The table below holds the formation energy, band gap and volume per atom for 13 crystals of space group Amm2. All values are computed with vdW-DF in SIESTA.

| crystal | formation energy (eV/atom) | band gap (eV) | volume per atom (Å³) |
|---|---|---|---|
| Zr2HfTiO8 | -3.515 | 2.6 | 11.618 |
| RuWO5 | -1.739 | 0.0 | 13.570 |
| IrWO5 | -1.541 | 0.0 | 13.710 |
| WMoO5 | -2.188 | 0.0 | 13.779 |
| TaWO5 | -2.613 | 0.0 | 14.089 |
| ScTaPb2O6 | -2.573 | 2.9 | 14.669 |
| CaHf2SnO6 | -3.210 | 3.4 | 14.700 |
| SrHf2SnO6 | -3.258 | 3.5 | 14.826 |
| ScNbPb2O6 | -2.505 | 2.8 | 14.858 |
| Hf2SnPbO6 | -2.822 | 2.5 | 15.023 |
| Na2Au2TeSe | -0.541 | 0.0 | 27.220 |
| Ag2Au2TeSe | 0.072 | 0.0 | 27.701 |
| Zr2HfTiSe8 | -1.258 | 0.4 | 28.988 |

The mean band gap comes to 3.1 eV over the 3 crystals that contain tin, and to 0.9 eV over all others. Crystals with a larger band gap mostly have a lower formation energy. Against this tendency, the formation energy of Zr2HfTiSe8 (-1.258 eV/atom) is higher than that of TaWO5 (-2.613 eV/atom), although Zr2HfTiSe8 has a larger band gap (0.4 eV against 0.0 eV).

Calculations of this kind do not show whether all of these crystals can be made, and some of them exist only on paper.